**Calculated values of band gap, volume per atom and density for crystals of space group Cmmm that contain oxygen**

I ran PBE calculations in the unnamed code for 7 crystals of space group Cmmm that contain oxygen, and the table gives the band gap, volume per atom and density that came out of them. Unlike the other columns, the mean atomic mass follows from the formula alone.

| crystal | band gap (eV) | volume per atom (Å³) | mean atomic mass (u) | density (g/cm³) |
|---|---|---|---|---|
| ZnBe2O3 | 0.37 | 14.0 | 22 | 2.6 |
| SrZr2SnO6 | 2.40 | 14.2 | 48 | 5.7 |
| BaZr2O5 | 2.80 | 14.6 | 50 | 5.7 |
| As3O2 | 0.00 | 17.5 | 51 | 4.9 |
| SrHf2O5 | 3.36 | 14.1 | 66 | 7.7 |
| La3Si2O | 0.00 | 39.6 | 81 | 3.4 |
| SnBi2O | 0.00 | 23.0 | 138 | 10.0 |

On the whole, the band gap is smaller where the volume per atom is larger, though not in every case. BaZr2O5 and ZnBe2O3 go against this: with 14.6 Å³ against 14.0 Å³, BaZr2O5 has the larger volume per atom, while its band gap (2.80 eV) is larger than that of ZnBe2O3 (0.37 eV). Compare ZnBe2O3 with SrHf2O5. With 14.0 Å³ and 14.1 Å³, the two are almost alike in volume per atom, yet the band gap is 0.37 eV for ZnBe2O3 and 3.36 eV for SrHf2O5.